Computed shear modulus, formation energy and density of states near the Fermi level for crystals that contain tantalum

The table below collects the shear modulus, formation energy and density of states near the Fermi level for 9 crystals that contain tantalum, computed with PBEsol in GPAW 26.7.0.

```
crystal             shear modulus (GPa)  formation energy (eV/atom)  DOS within 0.2 eV of the Fermi level (states/eV per atom)
TaCd3 (Cu3Au type)                 56.4                      0.2312                                                        0.4
Ta2Mo (P-3m1)                      66.4                     -0.0938                                                        0.9
TaCoRhRu (Pmmm)                   149.2                     -0.3340                                                        0.9
Ta3Si2Ge4 (C222)                  127.8                     -0.3990                                                        0.4
ScTaGe4 (F222)                     91.5                     -0.4422                                                        0.3
Ta3MoC4 (Pmmm)                    216.6                     -0.4802                                                        0.4
TiTaSi2Ge2 (F222)                 114.2                     -0.5044                                                        0.3
TaNb2C3 (P-3m1)                   223.9                     -0.6615                                                        0.3
TaNbN2 (Pmm2)                     244.6                     -1.3503                                                        0.1
```

If we look down the shear modulus column, TaNbN2 has the highest shear modulus, 244.6 GPa, while TaCd3 has the lowest shear modulus, 56.4 GPa. There's a trend here: go to a higher shear modulus and the formation energy tends to be lower. One exception is TaCoRhRu against ScTaGe4: TaCoRhRu has the higher shear modulus (149.2 GPa against 91.5 GPa), yet its formation energy is higher, -0.3340 eV/atom against -0.4422 eV/atom.